The minimum direct gap and ionisation energy of films that contain oxygen

The table below lists the minimum direct gap and ionisation energy of 10 films that contain oxygen, all calculated with vdW-DF-cx in VASP 6.6.1. Prior to the calculations reported here, each structure was relaxed with PBE.

<table>
<tr><th>crystal</th><th>crystal structure</th><th>film</th><th>minimum direct gap (eV)</th><th>ionisation energy (eV)</th></tr>
<tr><td>AlPO4(001)</td><td>P2_1</td><td>13.5 Å</td><td>4.485</td><td>7.90</td></tr>
<tr><td>SiGeO4(110)</td><td>C222_1</td><td>15.2 Å</td><td>3.982</td><td>8.35</td></tr>
<tr><td>SiO2(001)</td><td>P4_12_12</td><td>7.1 Å</td><td>3.511</td><td>8.20</td></tr>
<tr><td>YNbO4(001)</td><td>P2/c</td><td>10.6 Å</td><td>3.497</td><td>7.29</td></tr>
<tr><td>ZrO2(100)</td><td>P4_2/nmc</td><td>9.1 Å</td><td>3.035</td><td>5.19</td></tr>
<tr><td>HfTiO4(010)</td><td>Pc</td><td>15.0 Å</td><td>2.835</td><td>7.36</td></tr>
<tr><td>MgTiO3(0001)</td><td>R-3</td><td>18.7 Å</td><td>2.082</td><td>4.43</td></tr>
<tr><td>HfSnO4(101)</td><td>I4_1/amd</td><td>9.7 Å</td><td>1.901</td><td>6.48</td></tr>
<tr><td>MgPbO2(100)</td><td>P4/nmm</td><td>9.6 Å</td><td>1.417</td><td>5.06</td></tr>
<tr><td>Cu2O(111)</td><td>Pn-3m</td><td>12.5 Å</td><td>0.446</td><td>4.94</td></tr>
</table>

The data suggest that the ionisation energy tends to increase with the minimum direct gap, even if not every crystal follows this. MgTiO3(0001) goes against this. Its minimum direct gap is larger than that of MgPbO2(100) (2.082 eV against 1.417 eV), yet its ionisation energy is lower (4.43 eV against 5.06 eV). The ionisation energy ranges from 4.43 eV for MgTiO3(0001) up to 8.35 eV for SiGeO4(110).